## Table of band gap and mean nearest-neighbour distance for crystals that contain selenium

For 6 crystals that contain selenium, the band gap and mean nearest-neighbour distance were calculated with rev-vdW-DF2 in VASP and are given in the table.

| crystal | band gap (eV) | mean nearest-neighbour distance (Å) |
|---|---|---|
| AlSe (P-6m2) | 1.2 | 2.4673 |
| W2Se3S (P2_1/m) | 0.9 | 2.4810 |
| TaNbTe2Se2 (P-6m2) | 0.0 | 2.7087 |
| Se2C (Cmce) | 1.7 | 1.7115 |
| Cd7SnSe6S2 (P4mm) | 0.0 | 2.7987 |
| Hf2TiTe2Se4 (P3m1) | 0.0 | 2.7085 |

The band gap tends to fall as the mean nearest-neighbour distance rises across the table. A calculated result does not prove that a crystal can be made. Some of the crystals in this set exist only on paper.